11 crystals that contain nickel, density, volume per atom and Fermi velocity. All values calculated with WC in Quantum ESPRESSO 7.5.

| crystal | density (g/cm³) | volume per atom (Å³) | mean Fermi velocity (×10⁵ m/s) |
|---|---|---|---|
| CoNi (P4/mmm) | 9.35 | 10.4 | 3.42 |
| NiCu (P4/mmm) | 9.40 | 10.8 | 2.55 |
| MnCoNiRu (Pmmm) | 10.06 | 11.3 | 2.59 |
| Ni3Pt (Cu3Au type) | 13.13 | 11.7 | 2.52 |
| NiRu (P4/mmm) | 11.06 | 12.0 | 3.85 |
| CoNiPdRu (Pmmm) | 10.83 | 12.5 | 2.52 |
| NiCu2Ag (P-3m1) | 9.69 | 12.6 | 5.36 |
| Ni2AgSn (Heusler) | 10.04 | 14.2 | 6.30 |
| MgNi2Sn (Heusler) | 7.58 | 14.3 | 6.55 |
| Li2InNi (F-43m) | 5.40 | 14.4 | 6.80 |
| MnNiSb (half-Heusler) | 7.90 | 16.5 | 8.11 |

As a tendency, volume per atom is larger in crystals whose Fermi velocity is higher. One exception: CoNi, with Fermi velocity 3.42 ×10⁵ m/s, has a volume per atom of 10.4 Å³, while CoNiPdRu, with Fermi velocity 2.52 ×10⁵ m/s, has 12.5 Å³. So CoNi has the higher Fermi velocity but its volume per atom is smaller. The 3 crystals that contain cobalt have a mean Fermi velocity of 2.84 ×10⁵ m/s, the others one of 5.25 ×10⁵ m/s.